### Computed maximum atomic spin moment and work function of films that contain cobalt

Below are 6 films that contain cobalt. Their maximum atomic spin moment and work function come from PBEsol calculations carried out in Quantum ESPRESSO 7.5.

\begin{tabular}{lrrrr}
\hline
crystal & crystal structure & film & max. spin moment of an atom (μB) & work function (eV) \\
\hline
Fe3Co2(010) & Fmmm & 6.0 Å & 2.78 & 5.025 \\
Co3Ni2Cu3(111) & – & 8 Å, Co at the surface & 1.80 & 5.186 \\
CoPt(001) & – & 9 Å, Pt at the surface & 2.05 & 5.397 \\
Co4Rh(110) & I4/m & 11.9 Å & 2.04 & 4.382 \\
MnFe3Co(100) & – & 11 Å, Mn at the surface & 3.15 & 4.211 \\
FeCo(11-20) & R-3m & 7.5 Å & 2.89 & 4.215 \\
\hline
\end{tabular}

The work function ranges from 4.211 eV for MnFe3Co(100) to 5.397 eV for CoPt(001). Crystals with a larger work function mostly have a smaller maximum atomic spin moment. Fe3Co2(010) and Co4Rh(110) go against this tendency: Fe3Co2(010) has the larger work function (5.025 eV against 4.382 eV), yet its maximum atomic spin moment, 2.78 μB, is larger than that of Co4Rh(110), 2.04 μB. A mean work function of 4.484 eV holds for the 3 crystals that contain iron, against 4.988 eV for the rest.